Calculations with LDA, performed in SIESTA 5.4.2, provide the minimum direct gap and volume per atom of the 11 crystals that contain mercury gathered in the following table.

| crystal | structure | minimum direct gap (eV) | volume per atom (Å³) |
|---|---|---|---|
| Mg7HgTe2Se6 | Amm2 | 1.6 | 27.54 |
| Mg6HgTe7 | R3m | 1.1 | 33.03 |
| MgZnHgS3 | P3m1 | 1.0 | 21.95 |
| MgHgS2 | P6_3mc | 0.9 | 23.77 |
| HgPbSeS | P6_3mc | 0.7 | 27.40 |
| MgHgSe2 | P-4m2 | 0.7 | 26.89 |
| Mg3Zn2Hg3Se8 | Cmm2 | 0.7 | 25.72 |
| Hg2PbTe2Se | Imm2 | 0.6 | 35.81 |
| BeCd2HgSe4 | Pmm2 | 0.5 | 24.39 |
| Cd4HgSe5 | I-4m2 | 0.2 | 27.98 |
| Cd4HgSe5 | Imm2 | 0.2 | 27.04 |

The minimum direct gap does not follow the volume per atom in any recognizable way across these crystals. The 3 crystals that contain tellurium have a mean volume per atom of 32.13 Å³, compared with 25.64 Å³ for the rest.